Computed ionisation energy, minimum direct gap and electron affinity for sheets that contain selenium

This memo covers 9 sheets that contain selenium. Their ionisation energy, minimum direct gap and electron affinity come from PBE0@PBE calculations run in GPAW and are given in the table that follows. The structures used here were first relaxed with PBE+D3(BJ). The tabulated values were then calculated on those fixed structures.

```
crystal,form,ionisation energy (eV),minimum direct gap (eV),electron affinity (eV)
As2Se3,4 layers,5.70,1.720,4.044
Zr2HfSe6,2 layers,6.24,2.672,4.471
Bi2TeSe2,2 layers,6.09,1.713,4.378
HfSe2,"parallel, Se over Hf",6.25,3.065,4.467
Bi2Se3,2 layers,6.05,1.382,4.702
SnSe2,single layer,6.81,2.472,4.727
HfSn2Se6,single layer,6.69,2.239,5.013
Zr3HfSe8,2 layers,6.30,1.797,4.506
MoSe2,5 layers,5.43,2.737,3.521
```

The minimum direct gap spans a range from 1.382 eV for Bi2Se3 up to 3.065 eV for HfSe2. There is no clear connection here between minimum direct gap and ionisation energy.